This table covers 11 films that contain boron. Their surface energy and minimum direct gap were calculated with r2SCAN using the unnamed code.

| crystal | crystal structure | film | surface energy (J/m²) | minimum direct gap (eV) |
|---|---|---|---|---|
| BN(11-20) | wurtzite | 10.2 Å | 2.388 | 4.902 |
| BAsO4(100) | I-4 | 6.9 Å | 1.963 | 4.069 |
| AlBN2(010) | Pmc2_1 | 20.1 Å | 3.043 | 2.619 |
| BSbO4(110) | I4_1/amd | 8.9 Å | 1.369 | 2.183 |
| GaAg2BS4(100) | I-4 | 8.2 Å | 0.650 | 2.017 |
| InAg2BS4(100) | I-4 | 5.5 Å | 0.472 | 1.311 |
| AlCu2BS4(100) | I-4 | 10.1 Å | 1.203 | 1.215 |
| Ga4BSb2As3(11-20) | R3m | 8.0 Å | 0.613 | 0.961 |
| GaBSb2(11-20) | R3m | 8.0 Å | 0.505 | 0.910 |
| AlInBAs3(100) | Imm2 | 3.8 Å | 0.522 | 0.859 |
| AlGaBAs3(11-20) | P3m1 | 5.8 Å | 0.609 | 0.535 |

Of the crystals listed, BN(11-20) has the largest minimum direct gap, 4.902 eV, and AlGaBAs3(11-20) the smallest, 0.535 eV. In most cases, a crystal whose surface energy is higher also has a larger minimum direct gap. Compared with InAg2BS4(100), AlGaBAs3(11-20) has a higher surface energy, 0.609 J/m² against 0.472 J/m². Even so, its minimum direct gap of 0.535 eV is smaller than that of InAg2BS4(100), 1.311 eV. Averaged over the 4 crystals that contain gallium, the minimum direct gap is 1.106 eV, against 2.451 eV for the rest.